The ionisation energy, minimum direct gap and electron affinity listed here for 10 films with (11-20) faces are calculated values. We obtained them with r2SCAN+D4 in VASP 6.6.1. All crystal structures were first relaxed with PBE, and the calculations were then done on those structures.

| crystal | crystal structure | film | ionisation energy (eV) | minimum direct gap (eV) | electron affinity (eV) |
|---|---|---|---|---|---|
| GaInSb2(11-20) | P3m1 | 9.1 Å | 4.98 | 1.244 | 3.845 |
| MgCd2Te3(11-20) | P3m1 | 9.3 Å | 5.77 | 2.124 | 3.647 |
| LiGaSe2(11-20) | – | 8 Å, Se at the surface | 6.04 | 1.719 | 4.324 |
| Cd5Se2S3(11-20) | R-3m | 4.0 Å | 5.60 | 1.391 | 4.207 |
| LiCl(11-20) | wurtzite | 9.8 Å | 7.92 | 6.643 | 1.280 |
| GaInAsP(11-20) | P3m1 | 4.1 Å | 5.78 | 2.179 | 3.632 |
| HgCdSe2(11-20) | P3m1 | 6.6 Å | 5.95 | 1.640 | 4.319 |
| Ga3Sb2As(11-20) | P3m1 | 8.6 Å | 4.89 | 1.093 | 3.988 |
| Si3C(11-20) | P3m1 | 3.4 Å | 4.75 | 0.271 | 4.478 |
| Cd2SeS(11-20) | P3m1 | 8.6 Å | 6.27 | 2.080 | 4.189 |

The minimum direct gap ranges from 0.271 eV for Si3C(11-20) to 6.643 eV for LiCl(11-20). Across the table, a higher ionisation energy tends to go with a larger minimum direct gap. LiGaSe2(11-20) and MgCd2Te3(11-20) are an example where the tendency fails: the ionisation energy of LiGaSe2(11-20) is higher (6.04 eV against 5.77 eV), and still its minimum direct gap, 1.719 eV, is smaller than the 2.124 eV found for MgCd2Te3(11-20).